Listed here are 11 crystals of 5 elements together with their density and shear modulus, each value having been calculated at the Stillinger-Weber level in LAMMPS.

```
crystal               density (g/cm³)  shear modulus (GPa)
ZnCd6Hg3Te8Se2 (C2)               6.5                   20
Zn2CdHgTe2Se2 (Pm)                6.3                   23
ZnCd2TeSeS (Pmn2_1)               5.4                   30
Zn2Cd2TeSe2S (Pmm2)               5.4                   32
Zn4Cd6Te3SeS6 (P1)                5.2                   32
Cd4Hg4Te3Se4S (R3m)               6.9                   21
Zn3CdTeSe2S (Pmm2)                5.3                   34
Zn6Cd2Te2SeS5 (Cmm2)              4.9                   35
Zn8Cd2TeSeS8 (Pm)                 4.6                   36
ZnCd2HgSe2S2 (P3m1)               5.9                   33
Zn4Cd4TeSeS6 (Fmm2)               4.9                   32
```

The extremes of the density in this set are Cd4Hg4Te3Se4S, at 6.9 g/cm³, and Zn8Cd2TeSeS8, at 4.6 g/cm³, the former being the highest and the latter the lowest. A higher shear modulus is usually accompanied by a lower density in this table. An exception is Zn3CdTeSe2S compared with Zn4Cd4TeSeS6. Its shear modulus is higher: 34 GPa versus 32 GPa. Its density is higher: 5.3 g/cm³ versus 4.9 g/cm³. Similarly, whereas ZnCd2HgSe2S2 has a higher shear modulus than Zn4Cd6Te3SeS6 (33 GPa and 32 GPa respectively), the density of ZnCd2HgSe2S2 is higher than that of Zn4Cd6Te3SeS6, with values of 5.9 g/cm³ and 5.2 g/cm³. A mean density of 6.4 g/cm³ is found for the 4 entries that contain mercury, against 5.1 g/cm³ for the rest of the table.

Not every crystal considered here is necessarily one that can be made, because calculations of this kind do not show this, and some exist only on paper.